Table of minimum direct gap and mean nearest-neighbour distance for crystals of space group Amm2

Here we compare 16 crystals of space group Amm2. We calculate their minimum direct gap and mean nearest-neighbour distance with LDA, using CP2K. The formula gives the mean atomic mass directly, independent of the calculations.

```
crystal	mean atomic mass (u)	minimum direct gap (eV)	mean nearest-neighbour distance (Å)
AlB5N6	14	2.9	1.464
Al3B3PN5	18	1.8	1.596
AlB3P4	23	0.4	2.006
ScGaB2N4	24	2.0	1.705
Al3InN4	31	2.2	1.904
Al4AsP3	34	1.3	2.361
InBN2	38	0.7	1.589
Si7Sn	39	0.3	2.357
Al3InP4	40	1.4	2.367
ScCuSn2O6	44	0.3	1.973
Al2Ga2AsP3	45	1.4	2.355
GeSnO3	48	2.8	1.938
SnPbO3	75	2.3	2.063
Al3InSb4	85	0.9	2.657
La2I3F3	89	2.4	2.662
AlGa3Sb4	90	0.3	2.625
```

The mean nearest-neighbour distance and the mean atomic mass mostly go up together in this table. The tendency fails for Al4AsP3 against GeSnO3: the mean nearest-neighbour distance of Al4AsP3 is larger (2.361 Å versus 1.938 Å), and still its mean atomic mass is lower (34 u versus 48 u). Of all entries, La2I3F3 shows the largest mean nearest-neighbour distance (2.662 Å), while AlB5N6 shows the smallest mean nearest-neighbour distance (1.464 Å).